The table below gives the calculated band gap, lattice parameter a, elastic constant C13 and elastic constant C44 of 6 crystals of the CdI2 type, obtained with r2SCAN+D3(BJ) in the unnamed plane-wave code.

| crystal | band gap (eV) | a (Å) | C13 (GPa) | C44 (GPa) |
|---|---|---|---|---|
| PdTe2 | 0.00 | 4.047 | 41.1 | 25 |
| PdSe2 | 0.00 | 3.746 | 38.8 | 14 |
| PtS2 | 0.76 | 3.552 | 27.2 | 26 |
| SiSe2 | 0.73 | 3.478 | 7.8 | 10 |
| SiS2 | 1.73 | 3.275 | 6.7 | 10 |
| SiO2 | 7.30 | 2.668 | 7.6 | 8 |

Crystals with a larger lattice parameter a tend to have a higher elastic constant C44 as well. Not every pair fits. PdTe2 has a lattice parameter a of 4.047 Å and PtS2 one of 3.552 Å, yet the elastic constant C44 of PdTe2 (25 GPa) is lower than that of PtS2 (26 GPa). The mean elastic constant C44 is 9 GPa for the 3 crystals that contain silicon and 22 GPa for the others.